Below are calculated values for 9 crystals that contain selenium. The table gives the band gap, effective electron mass, volume per atom and maximum zone-centre phonon frequency without LO shift, computed with PBE+D3(BJ) in Quantum ESPRESSO.

```
crystal,structure,band gap (eV),electron mass (mₑ),volume per atom (Å³),"max. phonon at Γ, no LO shift (cm⁻¹)"
In4SeS3,P3m1,0.647,0.12,27.0,280.0
Ga2SeS,P6_3mc,1.185,0.16,22.9,335.0
MgAl2Se2S2,R-3m,2.284,0.20,22.1,575.9
Sn3Se4S2,R3,0.539,0.29,24.5,293.6
Cs2HgSe,Heusler,1.724,0.31,39.1,77.7
Sn2SeS3,P3m1,0.606,0.34,23.3,335.8
LiAlSe2,R-3m,1.458,0.41,18.0,413.5
Al4SeS3,P3m1,1.290,0.52,22.2,490.8
HgPbSe2,R3m,0.633,0.95,31.9,168.4
```

The largest effective electron mass belongs to HgPbSe2, at 0.95 mₑ. The smallest belongs to In4SeS3, at 0.12 mₑ. The data give no clear trend between the effective electron mass and the band gap. The 6 crystals that contain sulfur have a mean effective electron mass of 0.27 mₑ. The others have a mean of 0.56 mₑ.